The following table holds calculated values of the minimum direct gap, ionisation energy and electron affinity for 9 films that contain chlorine. The calculations were done with optB88-vdW in CP2K. The calculations were done on structures that had previously been relaxed with PBEsol.

```
crystal        crystal structure                     film  minimum direct gap (eV)  ionisation energy (eV)  electron affinity (eV)
CsCl(001)                      –  14 Å, Cs at the surface                      4.6                   5.911                     1.3
CsRbCl2(001)                   –  14 Å, Rb at the surface                      4.6                   6.157                     1.6
Ba2Cl3F(001)                   –    9 Å, F at the surface                      4.7                   6.342                     1.6
BaCl2(001)                     –   9 Å, Cl at the surface                      5.2                   7.101                     1.9
Ba2BrCl3(001)                  –   9 Å, Br at the surface                      5.0                   7.036                     2.1
Ba2ICl3(001)                   –    9 Å, I at the surface                      4.3                   6.618                     2.4
Cs2HfCl6(111)              Fm-3m                    6.0 Å                      4.4                   7.061                     2.7
CsTlCl2(001)                   –  14 Å, Tl at the surface                      3.4                   6.304                     2.9
CsAgCl2(001)                   –  14 Å, Ag at the surface                      2.3                   7.252                     5.1
```

The largest minimum direct gap in the table is found for BaCl2(001) (5.2 eV), and the smallest for CsAgCl2(001) (2.3 eV). Where the electron affinity is larger, the minimum direct gap is mostly smaller. Against this tendency, BaCl2(001) has a larger electron affinity than CsCl(001) (1.9 eV against 1.3 eV) and still a larger minimum direct gap (5.2 eV against 4.6 eV). The 5 crystals that contain caesium have a mean minimum direct gap of 3.9 eV, and the others one of 4.8 eV.